The table below collects the formation energy and mean nearest-neighbour distance of 10 crystals that contain oxygen, all of them calculated with SevenNet-0 in SevenNet.

```
crystal             formation energy (eV/atom)  mean nearest-neighbour distance (Å)
Hf2SiGeO8 (I-4)                         -2.895                               1.7976
Sc2Sn2O7 (C2/m)                         -2.428                               1.9913
LuYO3 (R32)                             -3.616                               2.2193
CsAgO (I4/mmm)                          -0.803                               2.3963
KLaZr2O6 (Pmm2)                         -3.175                               2.2025
Ag5HgSbO6 (P-31c)                       -0.520                               2.1345
Mg5ZnO6 (P-6m2)                         -2.468                               2.0326
Ca2TaGaO6 (I4/m)                        -2.778                               2.0795
LaSc2AlO6 (P4/mmm)                      -2.564                               2.1927
BaCaZr2O6 (Cmmm)                        -3.203                               2.2294
```

Among these crystals the mean nearest-neighbour distance is largest for CsAgO, at 2.3963 Å, and smallest for Hf2SiGeO8, at 1.7976 Å. As far as this set of crystals is concerned, the mean nearest-neighbour distance gives no clear indication of the formation energy.